For 6 manganese-doped crystals, we calculated the change in volume per atom, distance to the site's neighbours and substitution energy with rev-vdW-DF2, using VASP, and collect the results in the following table.

| crystal | crystal structure | defect | change in volume (%) | mean distance to neighbours (Å) | substitution energy (eV) |
|---|---|---|---|---|---|
| FeClO | P2/c | Mn-doped, cell of 36 atoms | −0.142 | 1.8769 | −1.09 |
| GeSb2Te2Se2 | R3m | Mn-doped, cell of 28 atoms | −2.652 | 2.7218 | −0.02 |
| CrAlCl2O2 | Pmm2 | Mn-doped, cell of 24 atoms | 0.394 | 2.0200 | 0.77 |
| InSe | P6_3/mmc | Mn-doped, cell of 32 atoms | −1.108 | 2.5275 | 1.16 |
| TiCl3 | P6_3/mcm | Mn-doped, cell of 24 atoms | 1.583 | 2.4892 | 2.14 |
| LiHO | P4/nmm | Mn-doped, cell of 48 atoms | 2.917 | 2.1534 | 4.04 |

Looking down the table, one sees that the change in volume per atom mostly follows the substitution energy: crystals with a higher substitution energy usually have a larger change in volume per atom. The trend does not hold for Mn-doped GeSb2Te2Se2 and Mn-doped FeClO. Although Mn-doped GeSb2Te2Se2 has the higher substitution energy of the two (−0.02 eV against −1.09 eV), its change in volume per atom is smaller than that of Mn-doped FeClO (−2.652 % against −0.142 %). Among the crystals in the table, Mn-doped LiHO has the highest substitution energy (4.04 eV) and Mn-doped FeClO has the lowest substitution energy (−1.09 eV).